# Change in volume per atom and distance to the site's neighbours of point defects in crystals that contain antimony

The following table contains calculated values: the change in volume per atom and distance to the site's neighbours of 14 point defects in crystals that contain antimony, obtained with rev-vdW-DF2 in CP2K.

```
crystal       crystal structure                                             defect  change in volume (%)  mean distance to neighbours (Å)
BiSbTe3                    P3m1                                           11.1% As                  -4.2                           3.0601
In4SbP3                   P-43m                         Ge-doped, cell of 32 atoms                  -1.3                           2.6097
LiSbS2                     C2/c  12.5% Sn, +0.5% biaxial strain in the (100) plane                  -0.5                           2.7839
LiSn2SbO6                    R3                         In-doped, cell of 30 atoms                  -0.4                           2.2304
Ge2Sb2Te5                 P-3m1                         Lu-doped, cell of 36 atoms                   0.0                           3.0395
Al2Ga2Sb2AsP                 Pm                                           12.5% Si                   0.1                           2.5452
Ca3Ag3SbAs2               P-62m                         Zn-doped, cell of 54 atoms                   0.1                           3.1948
Ga2In3Sb5                    Cm                         Si-doped, cell of 30 atoms                   0.4                           2.6825
PtSb2                      Pa-3                                           6.25% Pb                   0.9                           2.8350
Mo6SbS8                     R-3                                           6.25% Cl                   1.0                           2.5662
LiSb                     P4/mmm                         Ga-doped, cell of 32 atoms                   1.3                           3.2031
In4Sb3As                  P-43m                                           12.5% Sn                   1.7                           2.8779
Al2Ga3SbAs4                 R3m                                             25% Se                   2.3                           2.5415
AlSb                     Cmc2_1  25% Te, +0.5% biaxial strain in the (11-20) plane                   3.1                           2.7392
```

Of the crystals listed, Ga-doped LiSb has the largest distance to the site's neighbours, 3.2031 Å, and In-doped LiSn2SbO6 the smallest, 2.2304 Å. No clear connection between the change in volume per atom and the distance to the site's neighbours can be seen among these crystals.